Calculated with r2SCAN in GPAW 26.7.0, the work function and surface energy of 10 films with (010) faces that contain germanium are set out below.

```
crystal          crystal structure    film  work function (eV)  surface energy (J/m²)
Ti2Ni2SiGe(010)             P2_1/m   7.3 Å                 4.5                    2.5
CoNiGe2(010)                Pmn2_1  15.9 Å                 4.8                    2.4
PdIrGe2(010)                Pmc2_1   6.2 Å                 4.4                    1.6
NiGe(010)                     Pnma   5.1 Å                 4.6                    1.6
TiPtGe2(010)                Pmc2_1   6.4 Å                 4.8                    1.4
TiNiGe2(010)                Pmn2_1  11.5 Å                 4.1                    1.2
PdGe(010)                     Pnma   3.5 Å                 4.9                    1.0
Ca2GeSn(010)                  Amm2   9.3 Å                 3.5                    1.0
Na6ZnGe2(010)                 C2/m   7.8 Å                 3.1                    0.5
GeSnSb2Te5(010)                 Cm   9.3 Å                 4.8                    0.2
```

The highest surface energy in the table belongs to Ti2Ni2SiGe(010), at 2.5 J/m², and the lowest to GeSnSb2Te5(010), at 0.2 J/m². There is no evident connection here between work function and surface energy. The mean surface energy is 1.9 J/m² for the 4 crystals that contain nickel and 0.9 J/m² for the remainder.